### The density of states near the Fermi level, mean nearest-neighbour distance, work function and surface energy of films with (110) faces that contain rhodium compared

Consider the 12 films with (110) faces that contain rhodium in the table below, whose density of states near the Fermi level, mean nearest-neighbour distance, work function and surface energy have been obtained from PBEsol calculations run in VASP.

| crystal | crystal structure | film | DOS within 0.2 eV of the Fermi level (states/eV per atom) | mean nearest-neighbour distance (Å) | work function (eV) | surface energy (J/m²) |
|---|---|---|---|---|---|---|
| MgRh(110) | CsCl type | 8.7 Å | 0.9 | 2.643 | 4.3 | 1.723 |
| AlCo2Rh(110) | Pmmm | 4.2 Å | 1.0 | 2.454 | 4.9 | 1.854 |
| FeRh(110) | CsCl type | 8.4 Å | 0.9 | 2.526 | 5.0 | 2.237 |
| Al4CoRh2Ru(110) | P4mm | 6.2 Å | 0.7 | 2.499 | 4.9 | 2.348 |
| PdRh(110) | P4/mmm | 5.8 Å | 1.9 | 2.649 | 5.1 | 2.277 |
| Al2NiRh(110) | P4/mmm | 10.4 Å | 0.5 | 2.476 | 4.8 | 1.858 |
| YRh(110) | CsCl type | 19.1 Å | 0.6 | 2.880 | 3.6 | 1.421 |
| Ga2RhRu(110) | Heusler | 10.6 Å | 0.5 | 2.551 | 4.8 | 1.907 |
| Al3NiPtRh(110) | P4mm | 8.3 Å | 0.5 | 2.492 | 4.9 | 1.662 |
| LiRh2As(110) | Heusler | 10.3 Å | 0.4 | 2.488 | 4.2 | 1.163 |
| InRh(110) | CsCl type | 11.3 Å | 0.4 | 2.716 | 4.7 | 1.248 |
| Al2RhIr(110) | P4/mmm | 8.4 Å | 0.4 | 2.534 | 5.0 | 2.148 |

As a rule, though not without exceptions, a larger work function goes together with a higher surface energy in this table. One exception is Al3NiPtRh(110) compared with Al2NiRh(110). Its work function of 4.9 eV exceeds the 4.8 eV of Al2NiRh(110), while its surface energy of 1.662 J/m² is lower than the 1.858 J/m² of Al2NiRh(110). Of all the crystals in the table, Al4CoRh2Ru(110) has the highest surface energy, 2.348 J/m², and LiRh2As(110) the lowest, 1.163 J/m².